Table: band gap and mean nearest-neighbour distance of crystals of two elements

Calculated band gap and mean nearest-neighbour distance for 14 crystals of two elements are tabulated here. Method: HSE06+D3, program: VASP 6.6.1.

```
crystal,structure,band gap (eV),mean nearest-neighbour distance (Å)
CO2,R-3c,8.38,1.16
GeF4,C2/c,8.30,1.69
SiS2,P2_1/c,4.32,2.12
CS2,Pbcn,4.07,1.54
BaO,rock salt,3.28,2.75
HC2,P2_1/c,3.18,1.19
SnI3,R-3,2.63,2.68
SiS2,CdI2 type,2.26,2.29
Ga2Se5,C2/m,1.97,2.42
BiS2,C2/m,1.78,2.41
ZnSe,P6_222,1.72,2.49
BiSe2,C2/m,1.34,2.59
InTe,R3m,1.02,2.81
ZrSe2,CdI2 type,1.01,2.68
```

CO2 has the largest band gap (8.38 eV), ZrSe2 the smallest (1.01 eV). The band gap tends to fall as the mean nearest-neighbour distance rises, with some exceptions. The comparison between BaO and BiS2 breaks the pattern. The mean nearest-neighbour distance is 2.75 Å for BaO and 2.41 Å for BiS2, but the band gap of BaO, 3.28 eV, is larger than the 1.78 eV found for BiS2. HC2 and SiS2 (P2_1/c) give one more exception. Although the mean nearest-neighbour distance of SiS2 (P2_1/c) is larger (2.12 Å compared with 1.19 Å), the band gap of SiS2 (P2_1/c) is larger: 4.32 eV compared with 3.18 eV for HC2. Of the entries, 3 contain carbon. Their band gap averages 5.21 eV, that of the others 2.69 eV.